Crystals of space group C2 that contain phosphorus: calculated effective hole mass and band gap

Using r2SCAN in VASP, we calculated the effective hole mass and band gap of 10 crystals of space group C2 that contain phosphorus, which the table below summarizes.

```
crystal,hole mass (mₑ),band gap (eV)
Sc2In2P3F3,1.3,0.729
Cd2AsP3,0.6,0.912
Al8Sb4As3P,0.3,1.503
Al3GaIn6P10,0.3,1.656
AlGa3In6P10,0.2,1.425
Ga2In3P5,0.2,1.454
Ga5As2P3,0.2,1.737
Mg2Ge2Sb3P,0.2,0.896
In7As2P5,0.1,0.752
In5As2P3,0.1,0.644
```

Ordering the crystals by effective hole mass does not produce a recognizable trend in the band gap. The mean band gap is 1.568 eV among the 4 crystals that contain gallium and 0.906 eV among the rest.